For 6 crystals of space group Pm-3m, we calculated the Debye temperature and density of states near the Fermi level with PBEsol, using VASP. The results are collected in the table.

| crystal | elastic Debye temperature (K) | DOS within 0.2 eV of the Fermi level (states/eV per atom) |
|---|---|---|
| NbO | 672 | 0.37 |
| Sc3AlN | 659 | 0.46 |
| Sc3SnN | 512 | 0.57 |
| CdNi3N | 441 | 0.65 |
| La3AlP | 253 | 0.66 |
| Ce3InO | 294 | 2.48 |

With 672 K, the Debye temperature of NbO is the highest in this table. The Debye temperature of La3AlP, 253 K, is the lowest. The density of states near the Fermi level and the Debye temperature tend to move in opposite directions in this table, although not every pair of crystals follows the pattern. Ce3InO and La3AlP go against this tendency. The density of states near the Fermi level is 2.48 states/eV per atom for Ce3InO and 0.66 states/eV per atom for La3AlP, so it is higher for Ce3InO, but the Debye temperature of Ce3InO is higher: 294 K compared with 253 K.